Calculations with HSE06 in VASP give the minimum direct gaps listed below for 10 crystals that contain germanium. All calculations use crystal structures that had previously been relaxed with r2SCAN+rVV10. The mean atomic mass is given by the formula of each crystal and does not come from the calculations.

| crystal | minimum direct gap (eV) | mean atomic mass (u) |
|---|---|---|
| GeO (P4/nmm) | 2.717 | 44.3 |
| PdGeO3 (C2/m) | 2.772 | 45.4 |
| GeS (P3m1) | 2.465 | 52.3 |
| PdGeS3 (C2/m) | 2.542 | 55.0 |
| ScGeBi3S7 (P3m1) | 1.420 | 80.7 |
| Ge2TeSe (P2_1/m) | 0.995 | 88.0 |
| Sc4GeTe7 (P-3m1) | 1.613 | 95.5 |
| ScGeBi3Se7 (P3m1) | 1.122 | 108.1 |
| GeBiSbTe4 (Pm) | 0.498 | 130.5 |
| ScGeBi3Te7 (P3m1) | 1.178 | 136.5 |

Crystals with a larger minimum direct gap tend to have a lower mean atomic mass. The tendency does not hold for every pair. For ScGeBi3Te7, the minimum direct gap is larger than for Ge2TeSe (1.178 eV and 0.995 eV), but the mean atomic mass is higher (136.5 u and 88.0 u). The series ScGeBi3S7 1.420 eV, ScGeBi3Se7 1.122 eV, ScGeBi3Te7 1.178 eV exchanges one element for the next member of its group, but the minimum direct gap does not change monotonically along it. Separating the 4 crystals that contain bismuth from the rest gives a mean minimum direct gap of 1.054 eV for the former and 2.184 eV for the latter.